### Point defects in crystals that contain selenium: substitution energy, maximum gap near the Fermi level, distance to the site's neighbours and change in volume per atom

Listed below are 9 point defects in crystals that contain selenium with their substitution energy, maximum gap near the Fermi level, distance to the site's neighbours and change in volume per atom, as obtained from PBE+D3(BJ) calculations in the unnamed code.

| crystal | crystal structure | defect | substitution energy (eV) | max. gap near the Fermi level (eV) | mean distance to neighbours (Å) | change in volume (%) |
|---|---|---|---|---|---|---|
| SnSeS | P3m1 | N-doped, cell of 36 atoms | 3.14 | 0.3 | 2.24 | −1.70 |
| W2Se3S | P3m1 | Nb-doped, cell of 24 atoms | −0.93 | 0.7 | 2.51 | 0.46 |
| Hf2SeS3 | P3m1 | Cl-doped, cell of 24 atoms | −0.02 | 0.5 | 2.65 | −0.37 |
| W2SeS3 | P-3m1 | As-doped, cell of 36 atoms | 1.48 | 0.6 | 2.54 | −0.71 |
| WMoSeS3 | P3m1 | Re-doped, cell of 24 atoms | 1.85 | 0.5 | 2.39 | 0.04 |
| HfSe2 | CdI2 type | Cl-doped, cell of 27 atoms | −0.61 | 0.4 | 2.68 | −0.65 |
| Al4Se3S | P3m1 | Ge-doped, cell of 32 atoms | 1.54 | 0.8 | 2.50 | −1.22 |
| WSeS | P-6m2 | Te-doped, cell of 48 atoms | 0.96 | 0.5 | 2.70 | 0.80 |
| Sn4Se3S5 | Cm | Cl-doped, cell of 24 atoms | −0.48 | 0.6 | 2.78 | 0.81 |

- Across the table, the change in volume per atom ranges from −1.70 % for N-doped SnSeS to 0.81 % for Cl-doped Sn4Se3S5.
- The table shows a tendency for the change in volume per atom to be larger in crystals whose distance to the site's neighbours is larger.
- The tendency does not hold in every case. Compare As-doped W2SeS3 and Re-doped WMoSeS3: the former has the larger distance to the site's neighbours (2.54 Å against 2.39 Å), but its change in volume per atom is smaller (−0.71 % against 0.04 %).
- For the 4 entries that contain tungsten, the mean change in volume per atom is 0.15 %, compared with −0.63 % for all other entries.
- Nb-doped W2Se3S and Ge-doped Al4Se3S have nearly the same distance to the site's neighbours (2.51 Å and 2.50 Å), but their change in volume per atom differs clearly: 0.46 % and −1.22 %.

Defect energies are for neutral defects, with atoms exchanged with the pure elements.